For 7 crystals of space group I-42d that contain sulfur we calculated the lattice parameter c and mean nearest-neighbour distance with SevenNet-l3i5 in SevenNet, and the table collects the results. The mean atomic mass is not a calculated result. It follows directly from the formula.

| crystal | mean atomic mass (u) | c (Å) | mean nearest-neighbour distance (Å) |
|---|---|---|---|
| InAgS2 | 72 | 11.4968 | 2.53 |
| AgGaS2 | 60 | 10.5999 | 2.38 |
| AlAuS2 | 72 | 10.5866 | 2.36 |
| AlAgS2 | 50 | 10.5187 | 2.35 |
| AlCuS2 | 39 | 10.5245 | 2.29 |
| ZnBeS2 | 35 | 10.1568 | 2.18 |
| SiS2 | 31 | 8.6763 | 2.15 |

Of all the crystals here, InAgS2 has the largest lattice parameter c, at 11.4968 Å, and SiS2 has the smallest, at 8.6763 Å. In general, a larger lattice parameter c comes with a larger mean nearest-neighbour distance in this table, with some exceptions. Not every pair fits. For AlCuS2 the lattice parameter c is 10.5245 Å and for AlAgS2 it is 10.5187 Å, so AlCuS2 is ahead there. Its mean nearest-neighbour distance, however, is smaller: 2.29 Å for AlCuS2, 2.35 Å for AlAgS2. In the series AlCuS2 10.5245 Å, AlAgS2 10.5187 Å, AlAuS2 10.5866 Å we swap one element for the next one down its group, and the lattice parameter c doesn't follow a steady rise or fall.